Below are 8 crystals of space group I4/mmm. The Poisson's ratio, density, volume per atom and longitudinal speed of sound shown for them are MACE-MPA-0 results from MACE 0.3.16.

| crystal | Poisson's ratio | density (g/cm³) | volume per atom (Å³) | longitudinal speed of sound (km/s) |
|---|---|---|---|---|
| LiNi8 | 0.300 | 8.0 | 10.97 | 5.8 |
| MnCo5Ni2 | 0.270 | 8.7 | 11.14 | 6.1 |
| MnCo4Ni2Pt | 0.267 | 10.5 | 11.88 | 5.6 |
| V7Mn | 0.368 | 6.6 | 12.94 | 6.5 |
| CoNiPt2 | 0.317 | 15.6 | 13.49 | 4.9 |
| FeCoNi4Pt6 | 0.323 | 15.5 | 13.57 | 4.6 |
| Ni2PtSi6 | 0.401 | 6.1 | 14.46 | 5.6 |
| LiAu8 | 0.412 | 16.6 | 17.62 | 3.0 |

- Put the longitudinal speed of sound next to the density. Where the longitudinal speed of sound is higher, the density is mostly lower.
- Compare MnCo5Ni2 with Ni2PtSi6. The longitudinal speed of sound is 6.1 km/s for MnCo5Ni2 and 5.6 km/s for Ni2PtSi6. The density is 8.7 g/cm³ for MnCo5Ni2 and 6.1 g/cm³ for Ni2PtSi6. So here the trend breaks, since the density of MnCo5Ni2 is higher.
- V7Mn has the highest longitudinal speed of sound here, 6.5 km/s. LiAu8 has the lowest, 3.0 km/s.